## Longitudinal speed of sound, elastic constant C12 and elastic constant C44 for a set of crystals that contain chromium

Each row gives one of 9 crystals that contain chromium. The columns hold the longitudinal speed of sound, elastic constant C12 and elastic constant C44, as calculated with PET-OMat-S in UPET 0.3.1.

```
crystal	longitudinal speed of sound (km/s)	C12 (GPa)	C44 (GPa)
CrW2MoN4 (P3m1)	6.71	191	165.42
Cr2Mo2CN3 (P3m1)	8.65	160	214.77
TaNbCrMoC2 (P3m1)	6.13	125	74.09
Cr2CdS4 (spinel)	5.13	68	33.57
MnCrBi2 (P-3m1)	3.15	49	45.70
LiCrSeS (R3m)	4.88	34	19.88
NaCrSeS (R3m)	4.88	30	24.98
KCrSeS (R3m)	4.86	25	28.14
CrReO4 (P-43m)	3.13	24	29.40
```

Of all entries, Cr2Mo2CN3 shows the highest elastic constant C44 (214.77 GPa). The lowest elastic constant C44 belongs to LiCrSeS (19.88 GPa). In this table, the elastic constant C44 tends to be higher where the elastic constant C12 is higher.

Compare LiCrSeS with CrReO4. The elastic constant C12 of LiCrSeS is higher, at 34 GPa versus 24 GPa. Its elastic constant C44, at 19.88 GPa versus 29.40 GPa, is lower all the same. In the series LiCrSeS 19.88 GPa, NaCrSeS 24.98 GPa, KCrSeS 28.14 GPa, one element moves down its group of the periodic table. The elastic constant C44 rises at each step. The 3 crystals that contain molybdenum have a mean elastic constant C44 of 151.43 GPa. The others have a mean of 30.28 GPa.